Crystals that contain oxygen, calculated density and volume per atom

For 18 crystals that contain oxygen, the density and volume per atom were calculated at the CHGNet 0.3.0 level in the chgnet package. The results are tabulated below.

```
crystal      structure  density (g/cm³)  volume per atom (Å³)
Fe2PbO4           Ama2            5.473                 16.60
SiO2            C222_1            2.072                 16.05
V2O5            I4/mmm            2.710                 15.92
K2La2Zr3O10     I4/mmm            4.904                 15.73
TaInAg2O5         P4mm            7.242                 15.07
SrZrO3             R3m            5.057                 14.90
TaNbO5          P2_1/m            5.882                 14.27
MoO3         ReO3 type            4.197                 14.24
Sr2AlBiO6        Fm-3m            6.421                 13.12
VO2F            P4/mmm            3.229                 13.11
Sr2TiTaO6       P4/mmm            6.394                 12.99
MnSO4             Cmcm            3.309                 12.63
SrCaO4            I422            4.202                 12.63
SrTi2PbO6       P4/mmm            6.513                 12.41
Ti2NbWO8          Immm            5.978                 11.59
TiTaO4            Cmmm            7.059                 11.48
NaFeO2            R-3m            4.186                 10.99
GeO2          I4_1/amd            5.297                 10.93
```

Fe2PbO4 came out with the largest volume per atom, 16.60 Å³. At the other end, GeO2 gave 10.93 Å³. The density did not follow the volume per atom in any evident way.

The densities in this record followed from one relation: mean atomic mass in u, divided by volume per atom in Å³, times 1.6605, gives g/cm³. The mean volume per atom was 12.12 Å³ among the 4 crystals that contain titanium and 14.01 Å³ among the rest.